### Mean nearest-neighbour distance and density of crystals of space group Cm

The following table gives mean nearest-neighbour distance and density for 11 crystals of space group Cm, as calculated by SIESTA 5.4.2 at the LDA level.

| crystal | mean nearest-neighbour distance (Å) | density (g/cm³) |
|---|---|---|
| AlB4N5 | 1.466 | 2.65 |
| RbGeI2Br | 2.941 | 4.57 |
| AlGa4Sb2AsP2 | 2.414 | 4.86 |
| Ga4In2As5P | 2.446 | 5.32 |
| AlGaIn2Sb4 | 2.683 | 5.41 |
| AlGa3O6 | 1.845 | 5.53 |
| TaNb3N4O4 | 1.936 | 6.08 |
| W3MoO12 | 1.796 | 6.40 |
| Y3AlGaIn3N8 | 2.235 | 7.01 |
| Ga2Cd3SnO8 | 2.022 | 7.02 |
| TaWO3 | 2.036 | 12.77 |

Among the crystals listed, density is highest for TaWO3 and lowest for AlB4N5, with 12.77 g/cm³ and 2.65 g/cm³ respectively. Across the listed crystals, density and mean nearest-neighbour distance vary without a clear connection. Mean density: 7.56 g/cm³ for the 5 crystals that contain oxygen, 4.97 g/cm³ for the rest. Not all of these crystals are necessarily makeable. The calculations do not address this, and some crystals exist only on paper.